**Maximum atomic spin moment and formation energy of crystals of three elements**

For 15 crystals of three elements the table gives maximum atomic spin moment and formation energy. The numbers were calculated with PBE+U, run in VASP 6.6.1. Mean atomic mass is read off the composition, so it is not a result of the runs.

```
crystal    structure  max. spin moment of an atom (μB)  mean atomic mass (u)  formation energy (eV/atom)
HfCr2O5         C2/c                               3.0                    45                      −2.896
V2In4O9         Pbam                               1.8                    47                      −1.866
V4GeO7          P6_3                               2.5                    32                      −2.240
BaV3O6           R3m                               1.7                    39                      −2.239
Cd4NiO5         R-3m                               1.8                    59                      −1.296
Eu9Mg5Ni4     P4/mmm                               6.8                    96                      −0.028
Gd4Rh7Sb6      Im-3m                               6.9                   122                      −0.844
NaCo3F7         C2/c                               2.8                    30                      −2.421
Rb3CoF6       I4/mmm                               3.3                    43                      −2.740
BiVO4         I4_1/a                               0.0                    54                      −2.140
Eu4YGa15        R-3m                               6.7                    87                      −0.373
EuSi4O9        P-6c2                               6.7                    29                      −3.262
Gd3Ni7P4        C2/m                               6.9                    72                      −0.848
Li2Ni2F7        Ima2                               2.3                    24                      −2.481
Gd3Zn7Au4       Immm                               6.9                   123                      −0.498
```

The highest formation energy belongs to Eu9Mg5Ni4, at −0.028 eV/atom, and the lowest formation energy to EuSi4O9, at −3.262 eV/atom. On the whole, the crystals with a higher formation energy are also the ones with a higher mean atomic mass. Compare V4GeO7 and HfCr2O5. The formation energy of V4GeO7 is higher (−2.240 eV/atom against −2.896 eV/atom), but its mean atomic mass is lower (32 u against 45 u). Eu9Mg5Ni4 and Gd3Zn7Au4 likewise go against the tendency. Although Eu9Mg5Ni4 has a higher formation energy than Gd3Zn7Au4 (−0.028 eV/atom and −0.498 eV/atom), the mean atomic mass of Eu9Mg5Ni4 is lower (96 u and 123 u). Gd4Rh7Sb6 and Gd3Ni7P4 match in formation energy, −0.844 eV/atom to −0.848 eV/atom, yet differ clearly in mean atomic mass, 122 u to 72 u.